For 6 crystals that contain oxygen, I ran vdW-DF-cx calculations in SIESTA and collected the formation energy, volume per atom and band gap in the table below.

| crystal | formation energy (eV/atom) | volume per atom (Å³) | band gap (eV) |
|---|---|---|---|
| BaSrHfTiO6 (Pmmm) | -3.582 | 13.24 | 2.356 |
| LuYO3 (I4/mcm) | -3.533 | 13.71 | 1.950 |
| RbLaMgMoO6 (F-43m) | -2.810 | 12.54 | 1.921 |
| GeSnO2 (P4mm) | -1.280 | 15.99 | 0.600 |
| Ba3CaPd2O6 (C2) | -2.287 | 16.33 | 0.430 |
| MgSnO2 (P3m1) | -1.814 | 15.74 | 0.000 |

There is a tendency for the volume per atom to be smaller where the band gap is larger. BaSrHfTiO6 and RbLaMgMoO6 go against this: the band gap of BaSrHfTiO6 is larger (2.356 eV against 1.921 eV), yet its volume per atom is larger (13.24 Å³ against 12.54 Å³). The volume per atom ranges from 12.54 Å³ for RbLaMgMoO6 up to 16.33 Å³ for Ba3CaPd2O6.